**A look at density of states near the Fermi level and work function in films that contain molybdenum**

What follows are the calculated density of states near the Fermi level and work function of 14 films that contain molybdenum. The method was revPBE, and the program was SIESTA. The crystal structures were relaxed beforehand with PBEsol.

| crystal | crystal structure | film | DOS within 0.2 eV of the Fermi level (states/eV per atom) | work function (eV) |
|---|---|---|---|---|
| IrMo(10-10) | R-3m | 5.5 Å | 1.1 | 4.02 |
| TaWMo2Si8(010) | Cmm2 | 3.9 Å | 1.1 | 4.33 |
| TaWMo(100) | Fmm2 | 7.9 Å | 1.0 | 3.39 |
| Nb2WMo2(100) | C2/m | 6.5 Å | 1.0 | 2.87 |
| NbAlMo(11-20) | P3m1 | 9.0 Å | 0.9 | 4.01 |
| W6Mo(110) | C2/m | 8.6 Å | 0.8 | 4.12 |
| Mn2CrMoAs4(010) | – | 12 Å, Mo at the surface | 0.7 | 2.93 |
| K2MoCl6(111) | Fm-3m | 22.5 Å | 0.6 | 5.02 |
| TiMoN2(10-10) | P-3m1 | 4.9 Å | 0.6 | 3.89 |
| HfMoN2(11-20) | P-6m2 | 7.3 Å | 0.6 | 3.54 |
| ZrMoC2(001) | – | 9 Å, Mo at the surface | 0.5 | 3.77 |
| LiMoO2(11-20) | R-3m | 4.1 Å | 0.5 | 2.66 |
| WMoSi4(100) | C2/m | 11.7 Å | 0.4 | 4.34 |
| MoSi3C4(11-20) | P3m1 | 7.7 Å | 0.3 | 4.47 |

For this set of crystals, the work function does not track the density of states near the Fermi level.